# Calculated gap between filled and empty levels and maximum atomic spin moment of point defects in crystals that contain titanium

Listed below are 8 point defects in crystals that contain titanium and their gap between filled and empty levels and maximum atomic spin moment, each computed in SIESTA with optB88-vdW. These calculations start from structures relaxed with a different method, r2SCAN.

| crystal | crystal structure | defect | gap between filled and empty levels (eV) | max. spin moment of an atom (μB) |
|---|---|---|---|---|
| Y2Ti2O7 | Fd-3m | P-doped, cell of 44 atoms | 0.64 | 0.62 |
| TiVO3 | R3c | O vacancy, cell of 39 atoms | 0.29 | 2.19 |
| Ba4Zr2HfTiO12 | I4mm | 4.17% N | 0.24 | 0.74 |
| SrTiO3 | I4/mcm | Ba-doped, cell of 40 atoms | 0.04 | 0.27 |
| BaTiB2O6 | R-3 | Sb-doped, cell of 40 atoms | 0.03 | 0.25 |
| TiO2 | P4_2/mnm | Rh-doped, cell of 48 atoms | 0.00 | 0.50 |
| ZrTiPb2O6 | Pmm2 | 16.7% F | 0.00 | 0.83 |
| TiNiO3 | R-3 | Nb-doped, cell of 40 atoms | 0.00 | 1.47 |

When the maximum atomic spin moment is compared with the gap between filled and empty levels across the table, no systematic trend emerges.